Listed here are 8 crystals of three elements with their c-axis phonon-limited resistivity at 300 K and volume per atom, calculated with r2SCAN in the unnamed code. The column for mean atomic mass is derived from the formula alone.

```
crystal,structure,mean atomic mass (u),c-axis phonon-limited resistivity at 300 K (μΩ cm),volume per atom (Å³)
Zr2TaSi2,P4/mbm,83.9,17,17.619
ZrTiSi,P4/nmm,55.7,87,17.611
TiTa2Si2,P4/mbm,93.2,21,15.340
HfRu2Si2,I4/mmm,87.4,14,15.329
Ti2AlC,R-3m,33.7,51,13.926
Al3NiRu2,P4/mmm,57.0,14,12.821
AlCo2Si2,P-3m1,40.2,11,12.034
AlNi5As,P4/mmm,56.5,9,11.843
```

The highest c-axis phonon-limited resistivity at 300 K in the table is that of ZrTiSi, 87 μΩ cm. The lowest is that of AlNi5As, 9 μΩ cm. Where the volume per atom is larger, the c-axis phonon-limited resistivity at 300 K is usually higher too. Compare Zr2TaSi2 and Ti2AlC. The volume per atom is 17.619 Å³ for Zr2TaSi2 and 13.926 Å³ for Ti2AlC. The c-axis phonon-limited resistivity at 300 K of Zr2TaSi2, 17 μΩ cm, is nevertheless lower than that of Ti2AlC, 51 μΩ cm. Although Zr2TaSi2 and ZrTiSi have similar volumes per atom, 17.619 Å³ and 17.611 Å³, their c-axis phonon-limited resistivities at 300 K of 17 μΩ cm and 87 μΩ cm are clearly different.